### Computed values of ionisation energy and band gap for films with (11-20) faces

Calculations with r2SCAN in VASP were carried out for 19 films with (11-20) faces. The table gives the resulting ionisation energy and band gap. The crystal structures were relaxed beforehand with PBE.

| crystal | crystal structure | film | ionisation energy (eV) | band gap (eV) |
|---|---|---|---|---|
| Sr2H3I(11-20) | P-3m1 | 6.4 Å | 4.095 | 3.18 |
| AlGa2As3(11-20) | P3m1 | 8.1 Å | 5.372 | 1.39 |
| GaInTe2(11-20) | R-3m | 8.6 Å | 5.209 | 0.33 |
| Ca2Zn2SeS3(11-20) | P3m1 | 4.2 Å | 5.810 | 3.16 |
| SrCuP(11-20) | P6_3/mmc | 4.1 Å | 3.399 | 1.11 |
| SiGe(11-20) | wurtzite | 11.9 Å, H-capped | 4.669 | 1.43 |
| SnPb2SeS2(11-20) | P3m1 | 6.4 Å | 4.472 | 0.64 |
| AlB2P3(11-20) | P3m1 | 6.8 Å | 5.599 | 0.96 |
| Mg2SeS(11-20) | R3m | 6.2 Å | 6.199 | 3.30 |
| LiMgH3(11-20) | R3c | 5.0 Å | 5.450 | 3.49 |
| AlN(11-20) | wurtzite | 9.4 Å | 6.061 | 3.47 |
| B2PN(11-20) | R3m | 8.7 Å | 5.005 | 0.56 |
| Pb2TeSe(11-20) | R-3m | 9.0 Å | 4.989 | 1.31 |
| Ga2AsP(11-20) | R3m | 8.0 Å | 5.266 | 1.15 |
| LiBiO3(11-20) | R-3c | 8.2 Å | 7.581 | 0.39 |
| GeTe(11-20) | R3m | 12.7 Å | 4.904 | 0.82 |
| GeSn(11-20) | R-3m | 6.6 Å, H-capped | 4.857 | 0.97 |
| Pb3TeSeS(11-20) | P3m1 | 6.6 Å | 4.779 | 0.86 |
| ZnS(11-20) | R3m | 7.7 Å | 6.457 | 3.09 |

Comparing the ionisation energy with the band gap across the table reveals no clear pattern. Although the ionisation energy is almost identical for AlGa2As3(11-20) and LiMgH3(11-20), at 5.372 eV and 5.450 eV, their band gap differs markedly: 1.39 eV against 3.49 eV. Of the crystals in the table, LiBiO3(11-20) has the highest ionisation energy (7.581 eV) and SrCuP(11-20) the lowest (3.399 eV).